## Work function and surface energy for a set of films with (11-20) faces

Listed here are work function and surface energy for 17 films with (11-20) faces. They were obtained from calculations with GPAW at the PBEsol level.

| crystal | crystal structure | film | work function (eV) | surface energy (J/m²) |
|---|---|---|---|---|
| VN(11-20) | wurtzite | 8.9 Å | 4.0 | 1.8 |
| HgP2(11-20) | P6_3/mmc | 6.6 Å | 4.9 | 0.7 |
| TiAl3Cu(11-20) | P3m1 | 6.2 Å | 4.3 | 1.5 |
| NbB2(11-20) | P6/mmm | 10.8 Å | 4.9 | 3.0 |
| In3NiPd(11-20) | P3m1 | 8.9 Å | 4.5 | 1.1 |
| PdBi(11-20) | NiAs type | 10.7 Å | 4.4 | 0.9 |
| SiC7(11-20) | P3m1 | 6.6 Å | 5.1 | 2.1 |
| TiNbC(11-20) | P3m1 | 6.1 Å | 3.4 | 3.1 |
| AsP(11-20) | R3m | 21.8 Å | 4.9 | 0.8 |
| BaPtSb(11-20) | P-6m2 | 11.3 Å | 3.6 | 0.8 |
| Al3Rh(11-20) | P-6m2 | 8.7 Å | 4.2 | 1.6 |
| TaSi2C3(11-20) | P3m1 | 5.6 Å | 4.4 | 0.8 |
| TaNbCN(11-20) | R3m | 7.8 Å | 4.0 | 3.1 |
| HfC(11-20) | P6_3mc | 9.5 Å | 3.2 | 2.1 |
| SrSi2(11-20) | CdI2 type | 9.9 Å | 3.5 | 0.7 |
| TaB2(11-20) | P6/mmm | 6.2 Å | 4.9 | 2.7 |
| FeNi(11-20) | R-3m | 4.9 Å | 4.4 | 2.6 |

The mean surface energy is 3.1 J/m² over the 3 crystals that contain niobium and 1.4 J/m² over all other entries. Sorting the crystals by surface energy gives no systematic ordering of the work function.